**Calculated maximum shift of a host atom, defect formation energy and outward shift of the neighbours of gold vacancies in crystals that contain gold**

The table lists 15 gold vacancies in crystals that contain gold with their maximum shift of a host atom, defect formation energy and outward shift of the neighbours, all calculated with r2SCAN in the unnamed code.

```
crystal,crystal structure,defect,max. shift of a host atom (Å),defect formation energy (eV),mean outward shift of neighbours (Å)
Au2SnS3,Cc,"Au vacancy (site 2 of 2), cell of 35 atoms",1.0,1.116,-0.72
In4Au,I4/mmm,"Au vacancy, cell of 24 atoms",0.4,-0.369,-0.05
CuAu5Sn6,R-3,"Au vacancy (site 3 of 3), cell of 23 atoms",0.2,0.590,-0.10
Cu3AuSn4,P2/m,"Au vacancy, cell of 31 atoms",0.2,0.895,-0.13
Ba3Zn2Au2P4,P-3m1,"Au vacancy, cell of 32 atoms",0.2,0.826,0.03
BaAu5,P6/mmm,"Au vacancy (6-fold site), cell of 35 atoms",0.1,0.618,-0.06
Ca2AgAuSb4,P-4m2,"Au vacancy, cell of 31 atoms",0.1,0.909,-0.05
AuPt,P4/mmm,"Au vacancy, cell of 31 atoms",0.1,1.144,-0.06
Sr2Au2AsP,P-6m2,"Au vacancy (next to 3 As), cell of 23 atoms",0.1,0.667,-0.10
SrAu5,P6/mmm,"Au vacancy (8-fold site), cell of 53 atoms",0.1,0.747,-0.08
AuPt7,Fm-3m,"Au vacancy, cell of 31 atoms",0.1,0.200,-0.09
AuO,C2/c,"Au vacancy (next to 2 O), cell of 31 atoms",0.1,0.423,0.01
AgAu7,Fm-3m,"Au vacancy (next to 12 Au), cell of 31 atoms",0.1,0.490,-0.06
Hf2Au,I4/mmm,"Au vacancy, −0.75% biaxial strain in the (001) plane, cell of 26 atoms",0.0,0.927,-0.02
CaAu5,F-43m,"Au vacancy (16-fold site), cell of 23 atoms",0.0,-0.142,-0.01
```

The defect formation energy ranges from -0.369 eV for the Au vacancy in In4Au up to 1.144 eV for the Au vacancy in AuPt. Knowing the outward shift of the neighbours of a crystal in this set says little about its defect formation energy. Defect energies are given for neutral defects, with atoms exchanged with the pure elements.